Below are calculated work function and density of states near the Fermi level for 17 films that contain nickel. Method: LDA, program: CP2K. Before these calculations, the structures had been relaxed with PBE.

```
crystal           crystal structure    film  work function (eV)  DOS within 0.2 eV of the Fermi level (states/eV per atom)
MnNiP(010)                     Pnma   5.2 Å               4.595                                                       0.64
CoNiB2(010)                  Pmc2_1   3.9 Å               5.456                                                       1.03
Ni2PI(010)                       Cm   7.4 Å               5.096                                                       0.55
LaGa2Ni(100)                   Cmmm  10.7 Å               4.004                                                       0.91
NiCuAgSn(100)                Pmn2_1   8.9 Å               4.775                                                       0.50
InNiCu(11-20)                  P3m1   8.7 Å               4.695                                                       0.59
In2Ni3Sb2(010)                   Cm   6.1 Å               4.668                                                       0.62
Ga2Ni3Sb2(001)                 C2/m  15.4 Å               4.323                                                       0.42
TiNiGe2(100)                 Pmn2_1   9.8 Å               4.351                                                       0.58
LaZnNi(10-10)                 P-62m  18.9 Å               2.994                                                       0.77
CoNiSi4(101)                 P4/mmm   9.3 Å               5.149                                                       0.24
NiSi(001)                      Pnma  11.2 Å               4.531                                                       0.39
Zr2NiP(010)                  P2_1/m   3.6 Å               3.792                                                       1.25
In3NiAg(11-20)                 P3m1   9.3 Å               4.505                                                       0.47
InNi4Sb(11-20)                P-6m2   6.4 Å               4.804                                                       0.95
CoNiSi3Ge(11-20)                R3m   5.8 Å               4.921                                                       0.65
CoNiGe2(010)                 Pmc2_1  11.9 Å               4.485                                                       0.41
```

I don't see any clear relation between work function and density of states near the Fermi level in this table.